Crystals that contain molybdenum: mean nearest-neighbour distance and density

With PBEsol in VASP, the mean nearest-neighbour distance and density were calculated for 17 crystals that contain molybdenum. The table collects the results. These results say nothing about whether each crystal can be made. A number of them exist only on paper.

| crystal | mean nearest-neighbour distance (Å) | density (g/cm³) |
|---|---|---|
| FePt2Mo (Pmmm) | 2.654 | 15.9 |
| Ta2ZnMo (Heusler) | 2.757 | 13.5 |
| WMoN2 (R3) | 2.162 | 12.9 |
| AuMo3 (Fm-3m) | 2.738 | 12.7 |
| ZnAlRe2Mo2 (Cm) | 2.621 | 12.5 |
| Ta3Mo2C5 (Immm) | 2.194 | 12.4 |
| HfVMoC2 (R3m) | 2.114 | 9.8 |
| NbCo10Mo (R-3) | 2.441 | 9.7 |
| HfMoSiC (R3m) | 2.277 | 9.4 |
| IrMoO4 (P2_1/c) | 1.971 | 8.9 |
| HfTi2MoN4 (P4/mmm) | 2.108 | 8.8 |
| WMoO4 (Pc) | 1.973 | 8.7 |
| Zr5MoN6 (P-6m2) | 2.238 | 7.7 |
| Mo6SnS8 (R-3) | 2.417 | 5.9 |
| MgMoO3 (Cmcm) | 2.038 | 5.7 |
| Mg2MoC2F (P-6m2) | 2.022 | 4.3 |
| ZrMoO5 (I4mm) | 1.859 | 3.3 |

- Sorting by mean nearest-neighbour distance brings out a trend: the density is mostly higher where the mean nearest-neighbour distance is larger, even if not in every case.
- For NbCo10Mo and WMoN2 the tendency is reversed: mean nearest-neighbour distance 2.441 Å against 2.162 Å, density 9.7 g/cm³ against 12.9 g/cm³, so NbCo10Mo has the larger mean nearest-neighbour distance but the lower density.
- The 4 crystals that contain oxygen have a mean density of 6.7 g/cm³. For the others, the mean is 10.4 g/cm³.